Crystals of space group R3m that contain arsenic: mean nearest-neighbour distance and band gap

Below you'll find the mean nearest-neighbour distance and band gap of 18 crystals of space group R3m that contain arsenic. Everything was calculated in VASP 6.6.1 at the r2SCAN level.

```
crystal       mean nearest-neighbour distance (Å)  band gap (eV)
In4AsP2N                                   2.4257          0.000
Al5SbAs3P                                  2.4514          0.728
ZnIn4As4S                                  2.5530          0.196
Al3AsSe3                                   2.5758          0.000
Al2Ga5Sb3As4                               2.5066          0.000
AlIn4Sb2As3                                2.6553          0.000
Cs4ZnAsP                                   3.0478          1.085
GaCdAsSe                                   2.5023          0.580
Al3InBAs5                                  2.3683          0.000
Al4SbAsP2                                  2.4217          0.571
Ga5Sb2As2P                                 2.4769          0.000
In5SbAs4                                   2.6602          0.000
Al2In5As5P2                                2.5387          0.694
B4As2PN                                    1.8606          0.000
Al4As2PN                                   2.2205          0.205
Ga4In3As5N2                                2.3000          0.000
NaAsSe2                                    2.7897          0.783
GaIn6SbAs6                                 2.6190          0.000
```

If you try to line up band gap against mean nearest-neighbour distance here, no pattern really shows up. The range of mean nearest-neighbour distance runs from 1.8606 Å for B4As2PN up to 3.0478 Å for Cs4ZnAsP.